## Computed elastic constant C12, mean nearest-neighbour distance and shear modulus across crystals with the fcc structure

For 17 crystals with the fcc structure, elastic constant C12, mean nearest-neighbour distance and shear modulus were computed with MACE 0.3.16 at the MACE-MPA-0 level and are collected below.

```
crystal  C12 (GPa)  mean nearest-neighbour distance (Å)  shear modulus (GPa)
Pt             229                                2.812                   49
Rh             226                                2.715                  149
Ni             179                                2.490                   95
Co             163                                2.489                  106
Au             127                                2.946                   19
Cu             117                                2.574                   46
Hf              99                                3.156                   30
Ag              74                                2.943                   26
Sn              49                                3.387                    7
Fe              38                                2.442                   76
Y               34                                3.579                   22
Mg              29                                3.188                   15
In              28                                3.376                    3
Pm              24                                3.656                   22
Ac              21                                3.997                   20
Ca              15                                3.921                    7
Li              13                                3.047                    4
```

With 149 GPa, the shear modulus of Rh is the highest in the set. At the other end, In has 3 GPa. Crystals with a higher elastic constant C12 tend to have a higher shear modulus as well. For Au and Fe, the trend is reversed: 127 GPa against 38 GPa in elastic constant C12, but 19 GPa against 76 GPa in shear modulus, so the shear modulus of Au is lower. Despite similar elastic constants C12, 229 GPa for Pt and 226 GPa for Rh, their shear moduli differ clearly: 49 GPa against 149 GPa.